Computed mean nearest-neighbour distance and density for crystals of space group P3m1

The table lists mean nearest-neighbour distance and density for 18 crystals of space group P3m1, calculated with rev-vdW-DF2 in Quantum ESPRESSO. The mean atomic mass column comes from the chemical formula, not from the calculations.

```
crystal,mean nearest-neighbour distance (Å),mean atomic mass (u),density (g/cm³)
Ag2PbBiI,2.95,151.8,8.08
PtSiSnC,2.15,88.5,8.94
HgPbTe2,2.92,165.7,7.12
BSbAs2,2.32,70.6,5.12
Hf3SnTe6Se2,2.86,131.5,7.51
Ge2BiAsTe5,2.97,118.6,6.73
HfWSeS3,2.50,89.6,7.33
Si3Ge2Sn2C3,2.13,50.3,5.08
InBiS2,2.69,97.0,4.38
AuGe2SbTe5,2.94,122.4,7.33
W2Sn3Se5S5,2.58,85.3,6.29
Ge3Sn2C3,2.06,61.4,6.26
B2TeC,1.81,40.3,5.21
Al4Se3S,2.43,47.1,3.21
GeBi2Sb2Se7,2.85,107.2,6.56
Ge2SbAsS5,2.65,55.8,4.35
MoSeS,2.47,69.0,6.04
Ga3B3Sb2N4,1.96,45.1,5.05
```

Mean nearest-neighbour distance is largest for Ge2BiAsTe5, at 2.97 Å, and smallest for B2TeC, at 1.81 Å. As a rule, the mean nearest-neighbour distance is larger in crystals whose mean atomic mass is higher. Compare PtSiSnC and Ge2SbAsS5: mean atomic mass is 88.5 u and 55.8 u, mean nearest-neighbour distance is 2.15 Å and 2.65 Å. So PtSiSnC has the higher mean atomic mass but the smaller mean nearest-neighbour distance.